What the table holds is the formation energy, Young's modulus, density of states near the Fermi level and longitudinal speed of sound of 11 crystals that contain thorium, and every value comes from an r2SCAN calculation run in VASP.

| crystal | formation energy (eV/atom) | Young's modulus (GPa) | DOS within 0.2 eV of the Fermi level (states/eV per atom) | longitudinal speed of sound (km/s) |
|---|---|---|---|---|
| ThAl (Cmcm) | -0.3735 | 102.2 | 0.942 | 4.0 |
| ThIr2 (cubic Laves) | -0.8879 | 214.9 | 0.914 | 4.2 |
| ThRh3 (Cu3Au type) | -0.7433 | 207.7 | 0.836 | 4.7 |
| ThPt2 (cubic Laves) | -1.0700 | 192.5 | 0.758 | 4.0 |
| ThP (CsCl type) | -1.3040 | 105.8 | 0.737 | 4.1 |
| ThSn3 (Cu3Au type) | -0.4203 | 79.3 | 0.703 | 3.5 |
| ThPt3 (Cu3Au type) | -1.1325 | 129.3 | 0.521 | 3.7 |
| ThOs2Ge2 (I4/mmm) | -0.5206 | 217.4 | 0.484 | 4.6 |
| ThN (rock salt) | -1.7886 | 235.9 | 0.472 | 5.1 |
| ThBiTe (P4/nmm) | -1.0782 | 78.6 | 0.461 | 3.3 |
| Th2AsPTe2 (P-4m2) | -1.3502 | 97.7 | 0.251 | 3.9 |

As a rough rule in this table, a higher Young's modulus goes along with a higher longitudinal speed of sound, with some exceptions. Take ThPt3 and ThAl, though. The Young's modulus of ThPt3 is higher, 129.3 GPa to 102.2 GPa, but its longitudinal speed of sound, at 3.7 km/s, is lower than the 4.0 km/s of ThAl. If we look down the Young's modulus column, ThN has the highest Young's modulus, 235.9 GPa, while ThBiTe has the lowest Young's modulus, 78.6 GPa.